Films that contain sulfur: minimum direct gap and ionisation energy

For 6 films that contain sulfur, the table gives the minimum direct gap and ionisation energy that GPAW yields at the PBE+D3 level. The structures come from a prior relaxation with PBE.

| crystal | crystal structure | film | minimum direct gap (eV) | ionisation energy (eV) |
|---|---|---|---|---|
| Zn2SeS(10-10) | P6_3mc | 6.8 Å | 1.633 | 5.713 |
| SnS2(110) | I-42d | 10.8 Å | 1.549 | 6.244 |
| BaSeS(010) | Cc | 9.9 Å | 1.250 | 4.360 |
| Si2SO3(001) | – | 7 Å, S at the surface | 2.899 | 7.058 |
| CdS(10-10) | wurtzite | 14.5 Å | 1.335 | 5.957 |
| ZnS(11-20) | wurtzite | 3.8 Å | 3.325 | 6.337 |

The minimum direct gap ranges from 1.250 eV for BaSeS(010) to 3.325 eV for ZnS(11-20). Where the ionisation energy is higher, the minimum direct gap is usually larger too. An exception is SnS2(110), whose ionisation energy of 6.244 eV is higher than that of Zn2SeS(10-10) (5.713 eV), while its minimum direct gap, 1.549 eV, is smaller than that of Zn2SeS(10-10), 1.633 eV. Compare SnS2(110) and ZnS(11-20): the ionisation energy is almost equal (6.244 eV, 6.337 eV), whereas the minimum direct gap differs clearly (1.549 eV, 3.325 eV).